PBEsol calculations in GPAW 26.7.0 give the densities of states near the Fermi level of the 11 crystals of space group R3m listed here. All structures had first been relaxed, using PBE. Unlike the other columns, the mean atomic mass comes from the formula alone.

| crystal | mean atomic mass (u) | DOS within 0.2 eV of the Fermi level (states/eV per atom) |
|---|---|---|
| InBAsN | 53.6 | 0.047 |
| BaZrO2 | 65.1 | 0.283 |
| In2SbN | 91.4 | 0.349 |
| TaSiC2 | 58.3 | 0.394 |
| NbSiC2 | 36.3 | 0.470 |
| TaNbV3Mn | 80.3 | 0.494 |
| CoNiSi2Bi2 | 98.6 | 0.524 |
| HgPtAs2 | 136.4 | 0.529 |
| ZnPtAs2 | 102.6 | 0.532 |
| CdPtAs2 | 114.3 | 0.535 |
| MgPtAs2 | 92.3 | 0.588 |

Of all entries, MgPtAs2 has the highest density of states near the Fermi level (0.588 states/eV per atom) and InBAsN the lowest (0.047 states/eV per atom). Crystals with a higher density of states near the Fermi level mostly have a higher mean atomic mass as well. Against this tendency, NbSiC2 has a higher density of states near the Fermi level than BaZrO2 (0.470 states/eV per atom against 0.283 states/eV per atom) and yet a lower mean atomic mass (36.3 u against 65.1 u). MgPtAs2 and HgPtAs2 also run against the tendency, since the density of states near the Fermi level is higher for MgPtAs2 (0.588 states/eV per atom against 0.529 states/eV per atom) but the mean atomic mass of MgPtAs2 (92.3 u) is lower than that of HgPtAs2 (136.4 u). The 4 crystals that contain platinum have a mean density of states near the Fermi level of 0.546 states/eV per atom, the others one of 0.366 states/eV per atom. In the series ZnPtAs2 0.532 states/eV per atom, CdPtAs2 0.535 states/eV per atom, HgPtAs2 0.529 states/eV per atom, one element moves down its group, but the density of states near the Fermi level does not change in one direction throughout.